# Elastic constant C33 and Poisson's ratio of crystals of four elements

Here 12 crystals of four elements are set side by side by their elastic constant C33 and Poisson's ratio. Every value was computed with SevenNet-l3i5 using SevenNet 0.13.0.

| crystal | structure | C33 (GPa) | Poisson's ratio |
|---|---|---|---|
| Sc2GeTe2Se2 | R-3m | 11.43 | 0.280 |
| MgHg2SeS2 | P3m1 | 73.24 | 0.353 |
| Cd2BiSbO6 | R3 | 121.06 | 0.345 |
| Zn3Si2GeP6 | P31m | 127.37 | 0.317 |
| SnPbSO2 | P4/mmm | 141.20 | 0.280 |
| Sc2NiGeN4 | P-6m2 | 146.57 | 0.416 |
| LaYFe2O6 | P-3m1 | 205.42 | 0.352 |
| LuAlIn2O6 | R3 | 207.70 | 0.307 |
| Mg2GaInO5 | P6_3/mmc | 215.81 | 0.331 |
| Lu6AlGaO12 | R-3 | 221.07 | 0.309 |
| HfVNiSi2 | I-4m2 | 307.63 | 0.357 |
| ScGa3Cu4O8 | P-3m1 | 446.92 | 0.349 |

Comparing the Poisson's ratio with the elastic constant C33 reveals no obvious pattern among these crystals.